## Electron affinity, ionisation energy and minimum direct gap of films with (11-20) faces that contain phosphorus

This table covers 9 films with (11-20) faces that contain phosphorus. Its columns give the electron affinity, ionisation energy and minimum direct gap, computed with AM05 using SIESTA 5.4.2. The geometries were fixed in advance. They had been relaxed with PBE.

```
crystal           crystal structure   film  electron affinity (eV)  ionisation energy (eV)  minimum direct gap (eV)
Ga2BiP(11-20)                   R3m  4.2 Å                   3.359                   4.748                    1.556
In3As2P(11-20)                 P3m1  8.6 Å                   3.882                   4.934                    1.052
In5AsP4(11-20)                  R3m  4.2 Å                   3.316                   5.213                    2.055
Al3AsP2(11-20)                 P3m1  5.9 Å                   4.972                   5.248                    0.376
Al2GaP3(11-20)                 P3m1  5.8 Å                   4.941                   5.345                    0.521
GaInP2(11-20)                  P3m1  6.1 Å                   4.224                   5.354                    1.385
Al4SbAs2P(11-20)                R3m  4.1 Å                   3.482                   5.404                    1.950
Al2In3P5(11-20)                 R3m  4.1 Å                   3.495                   5.571                    2.121
Al5As3P2(11-20)                 R3m  4.0 Å                   3.558                   5.655                    2.171
```

- Put the minimum direct gap next to the electron affinity. Where the minimum direct gap is larger, the electron affinity is mostly smaller.
- Al5As3P2(11-20) and Ga2BiP(11-20) break the pattern. The minimum direct gap of Al5As3P2(11-20) is larger: 2.171 eV against 1.556 eV. But its electron affinity is larger: 3.558 eV against 3.359 eV.
- In the table, Al5As3P2(11-20) has the largest minimum direct gap. That value is 2.171 eV. At the other end sits Al3AsP2(11-20), with 0.376 eV.